A table of crystals of the WC type with their lattice parameter c and formation energy

Below are 8 crystals of the WC type. Their lattice parameter c and formation energy come from rSCAN calculations carried out in GPAW 26.7.0.

```
crystal   c (Å)  formation energy (eV/atom)
SiC      2.5487                       1.141
AlN      2.5605                      −0.749
GaP      3.1097                       0.115
NbP      3.3205                      −1.130
CuRu     4.3299                       0.334
IrRu     4.3316                      −0.022
NbAl     4.6356                      −0.222
SnSb     5.6495                       0.286
```

SiC has the highest formation energy in the table, 1.141 eV/atom, and NbP the lowest, −1.130 eV/atom. In this table, the formation energy and the lattice parameter c show no clear relation.